### Data on point defects in crystals that contain oxygen: change in volume per atom and distance to the site's neighbours

Listed here are 12 point defects in crystals that contain oxygen with their change in volume per atom and distance to the site's neighbours. All values were calculated with PET-OMat-S in UPET.

| crystal | crystal structure | defect | change in volume (%) | mean distance to neighbours (Å) |
|---|---|---|---|---|
| Ca4ZnO5 | I4/m | 8.33% Ga | -0.2 | 2.3459 |
| MgO | rock salt | Pb-doped, cell of 54 atoms | 3.9 | 2.3611 |
| LiNbZnO4 | P4_322 | Ta-doped, cell of 28 atoms | -0.2 | 2.0185 |
| NaNbWO6 | R3 | V-doped, cell of 36 atoms | -0.5 | 1.9253 |
| TiZn2O4 | P4_322 | Sb-doped, cell of 28 atoms | 3.8 | 2.2417 |
| CaMoO4 | I4_1/a | 12.5% N | 1.5 | 1.8435 |
| ZrO2 | P4_2/nmc | 25% Ta | -1.1 | 1.9531 |
| BaNiO2 | Cmcm | 12.5% Al | 0.0 | 1.8468 |
| CoPtO2 | R-3m | 14.3% Cu | 1.4 | 1.9888 |
| Na2ZnGeO4 | C2/m | Cu-doped, cell of 32 atoms | -0.3 | 2.1457 |
| MgNi4O8 | R-3m | 3.12% N | -0.1 | 1.8820 |
| TaCrO4 | Cmmm | Hf-doped, −3% biaxial strain in the (001) plane, cell of 24 atoms | 0.5 | 2.0549 |

At 3.9 %, the change in volume per atom of Pb-doped MgO is the largest in the table, while ZrO2 with 25% Ta has the smallest, -1.1 %. In this set of crystals, the change in volume per atom does not follow the distance to the site's neighbours in any clear way. For Ca4ZnO5 with 8.33% Ga and Pb-doped MgO, the distance to the site's neighbours is nearly identical (2.3459 Å, 2.3611 Å), while the change in volume per atom is -0.2 % and 3.9 % respectively.